Here we look at 9 crystals that contain yttrium. Their mean nearest-neighbour distance, density, density of states near the Fermi level and Fermi velocity, as listed below, are results of calculations with WC, performed in ABINIT.

```
crystal          mean nearest-neighbour distance (Å)  density (g/cm³)  DOS within 0.2 eV of the Fermi level (states/eV per atom)  mean Fermi velocity (×10⁵ m/s)
YMg (CsCl type)                               3.2561              3.5                                                        1.2                            2.91
YSi2 (P6/mmm)                                 2.5854              4.3                                                        0.6                            6.78
YS (rock salt)                                2.7325              4.9                                                        0.4                            8.97
YB2 (P6/mmm)                                  2.1579              5.2                                                        0.3                            6.01
YZn (CsCl type)                               3.0507              5.9                                                        1.1                            2.92
YSe (rock salt)                               2.8475              6.0                                                        0.5                            8.54
YGa2 (P6/mmm)                                 2.6511              6.2                                                        0.4                            6.45
YTl (CsCl type)                               3.2358              9.3                                                        0.7                            3.68
YHg (CsCl type)                               3.1767              9.7                                                        1.0                            3.63
```

In most cases, a crystal whose mean nearest-neighbour distance is larger also has a density of states near the Fermi level that is higher. Not every crystal fits this picture. For YS the mean nearest-neighbour distance is 2.7325 Å, which is larger than the 2.5854 Å of YSi2, but for YSi2 the density of states near the Fermi level is 0.6 states/eV per atom, and that of YS, 0.4 states/eV per atom, is lower.